# Exercise on crystals of space group R3 that contain oxygen: elastic constant C11, minimum optical phonon frequency, mean nearest-neighbour distance and bulk modulus

Using SevenNet at the SevenNet-0 level, we computed the elastic constant C11, minimum optical phonon frequency, mean nearest-neighbour distance and bulk modulus of 10 crystals of space group R3 that contain oxygen. The table collects these results.

| crystal | C11 (GPa) | min. optical phonon at Γ (cm⁻¹) | mean nearest-neighbour distance (Å) | bulk modulus (GPa) |
|---|---|---|---|---|
| Li2NbVO6 | 144.0 | 127.3 | 1.88 | 88.0 |
| LuSc3Al2Ga2O12 | 317.8 | 114.2 | 1.96 | 169.2 |
| LiTaNbAgO6 | 162.9 | 67.7 | 2.00 | 101.5 |
| Al2RuBiO6 | 253.1 | 109.2 | 1.95 | 143.3 |
| Li7TiO6 | 129.4 | 125.9 | 1.94 | 76.0 |
| LiZr2BiO6 | 160.7 | 113.4 | 2.12 | 87.1 |
| ScFeBi2O6 | 161.4 | 74.8 | 2.09 | 79.2 |
| Al3BiO6 | 318.1 | 118.1 | 1.93 | 159.3 |
| KNaSb2O6 | 157.8 | 113.1 | 2.11 | 38.3 |
| MgZn5O6 | 186.6 | 101.5 | 2.00 | 130.6 |

The elastic constant C11 ranges from 129.4 GPa for Li7TiO6 to 318.1 GPa for Al3BiO6. In most cases, the crystal with the higher bulk modulus also has the higher elastic constant C11.

The tendency does not hold for Li2NbVO6 and ScFeBi2O6. The bulk modulus of Li2NbVO6 is higher, 88.0 GPa against 79.2 GPa, but its elastic constant C11, 144.0 GPa, is lower than that of ScFeBi2O6, 161.4 GPa. Split the table into the 3 crystals that contain aluminium and the rest. The mean elastic constant C11 is 296.3 GPa in the first group and 157.5 GPa in the second.